## Summary of gap between filled and empty levels and change in volume per atom for gallium-doped crystals that contain arsenic

The table below lists the gap between filled and empty levels and change in volume per atom of 11 gallium-doped crystals that contain arsenic, calculated at the PBEsol level with VASP 6.6.1.

```json
[
  {"crystal": "AlInSbAs", "crystal structure": "P3m1", "defect": "Ga-doped, cell of 36 atoms", "gap between filled and empty levels (eV)": 0.00, "change in volume (%)": -0.079},
  {"crystal": "Al2In3As4N", "crystal structure": "R3m", "defect": "Ga-doped, cell of 30 atoms", "gap between filled and empty levels (eV)": 0.00, "change in volume (%)": -0.032},
  {"crystal": "MgSiAs2", "crystal structure": "I-42d", "defect": "Ga-doped, cell of 32 atoms", "gap between filled and empty levels (eV)": 0.00, "change in volume (%)": 0.687},
  {"crystal": "MgSnAs2", "crystal structure": "I-42d", "defect": "Ga-doped, cell of 32 atoms", "gap between filled and empty levels (eV)": 0.00, "change in volume (%)": -0.358},
  {"crystal": "In6As5N", "crystal structure": "P31m", "defect": "Ga-doped, cell of 36 atoms", "gap between filled and empty levels (eV)": 0.00, "change in volume (%)": -1.355},
  {"crystal": "In2AsP", "crystal structure": "R3m", "defect": "Ga-doped, cell of 28 atoms", "gap between filled and empty levels (eV)": 0.08, "change in volume (%)": -1.687},
  {"crystal": "Al4SbAs3", "crystal structure": "Cm", "defect": "Ga-doped, +1.2% biaxial strain in the (10-10) plane, cell of 32 atoms", "gap between filled and empty levels (eV)": 0.22, "change in volume (%)": -0.023},
  {"crystal": "Al6Sb3As2P", "crystal structure": "P31m", "defect": "Ga-doped, cell of 36 atoms", "gap between filled and empty levels (eV)": 0.26, "change in volume (%)": -0.144},
  {"crystal": "AlInAs2", "crystal structure": "R3m", "defect": "Ga-doped, cell of 32 atoms", "gap between filled and empty levels (eV)": 0.30, "change in volume (%)": -0.052},
  {"crystal": "Al2SbAs", "crystal structure": "R3m", "defect": "Ga-doped, cell of 28 atoms", "gap between filled and empty levels (eV)": 0.41, "change in volume (%)": -0.179},
  {"crystal": "AlAs", "crystal structure": "Cmc2_1", "defect": "Ga-doped, −1% biaxial strain in the (10-10) plane, cell of 32 atoms", "gap between filled and empty levels (eV)": 1.43, "change in volume (%)": -0.043}
]
```

In this table there is no clear relationship between change in volume per atom and gap between filled and empty levels.